**Calculated surface energy, electron affinity and ionisation energy of films with (11-20) faces**

The table lists the calculated surface energy, electron affinity and ionisation energy of 8 films with (11-20) faces, obtained with PBEsol in GPAW 26.7.0.

```
crystal           crystal structure   film  surface energy (J/m²)  electron affinity (eV)  ionisation energy (eV)
Y2CoAgSb2(11-20)                R3m  9.1 Å                   1.21                    3.48                   3.616
Al2InAsP2(11-20)               P3m1  6.0 Å                   0.84                    4.99                   5.483
Mg2AsI(11-20)                  P3m1  6.2 Å                   0.59                    4.08                   4.882
GeC5(11-20)                    P3m1  8.3 Å                   0.58                    4.44                   4.871
Mg3Te2S(11-20)                P-3m1  4.0 Å                   0.41                    3.41                   5.112
CdHg2S3(11-20)                 P3m1  4.2 Å                   0.25                    4.18                   5.646
ZnCdHgTe3(11-20)               P3m1  9.0 Å                   0.22                    3.93                   5.134
HgS(11-20)                 wurtzite  8.3 Å                   0.22                    4.76                   5.724
```

Of all entries, HgS(11-20) has the highest ionisation energy and Y2CoAgSb2(11-20) the lowest ionisation energy, with 5.724 eV and 3.616 eV. Crystals with a higher ionisation energy tend to have a lower surface energy. Al2InAsP2(11-20) runs against this tendency: its ionisation energy is higher than that of GeC5(11-20) (5.483 eV vs. 4.871 eV), but its surface energy is higher (0.84 J/m² vs. 0.58 J/m²). For the 3 crystals that contain mercury, the mean ionisation energy is 5.501 eV, compared with 4.793 eV for the rest.